Table of elastic constant C33 and formation energy for crystals of four elements

For 7 crystals of four elements, the table gives the elastic constant C33 and formation energy as calculated with PET-OMat-S in UPET. These calculations do not show whether all of these crystals can be made, and some exist only on paper.

\begin{tabular}{lrrr}
\hline
crystal & structure & C33 (GPa) & formation energy (eV/atom) \\
\hline
TiZn2Ni2Au & P4mm & 155.3 & -0.302 \\
Zn2SnSbP & P4mm & 57.7 & 0.096 \\
V2CuAuSe4 & P-6m2 & 283.5 & -0.381 \\
CoNi2RuSi8 & R-3m & 224.4 & -0.378 \\
Al4Co2NiPt & P4/mmm & 197.4 & -0.691 \\
Zr3HfAl4N8 & P-3m1 & 669.1 & -1.199 \\
AlInFe2Cu2 & P-6m2 & 208.3 & 0.080 \\
\hline
\end{tabular}

Where the formation energy is higher, the elastic constant C33 is mostly lower. Against this tendency, CoNi2RuSi8 has a higher formation energy than Al4Co2NiPt (−0.378 eV/atom and −0.691 eV/atom) and still a higher elastic constant C33 (224.4 GPa and 197.4 GPa). Among these crystals, Zn2SnSbP has the highest formation energy, at 0.096 eV/atom, and Zr3HfAl4N8 the lowest formation energy, at −1.199 eV/atom.